Surface energy and mean nearest-neighbour distance for a set of films that contain tellurium

Calculations with MACE-MPA-0 in MACE 0.3.16 gave the surface energy and mean nearest-neighbour distance of 7 films that contain tellurium, which are listed in the table.

| crystal | crystal structure | film | surface energy (J/m²) | mean nearest-neighbour distance (Å) |
|---|---|---|---|---|
| PtTeSe(11-20) | P3m1 | 3.9 Å | 0.41 | 2.490 |
| AgSnTeSe(11-20) | R3m | 6.3 Å | 0.30 | 2.764 |
| KNaTe(001) | Pnma | 13.9 Å | 0.29 | 3.205 |
| FeTe(11-20) | NiAs type | 4.0 Å | 0.24 | 2.583 |
| Cu2GeTe3(010) | Imm2 | 6.3 Å | 0.23 | 2.541 |
| MgZnTe2(100) | Pmn2_1 | 4.5 Å | 0.20 | 2.647 |
| CdHg2Te2Se(11-20) | P3m1 | 6.9 Å | 0.13 | 2.742 |

Knowing the surface energy of a crystal here gave no clear indication of its mean nearest-neighbour distance. PtTeSe(11-20) came out with the highest surface energy (0.41 J/m²), while CdHg2Te2Se(11-20) had the lowest (0.13 J/m²).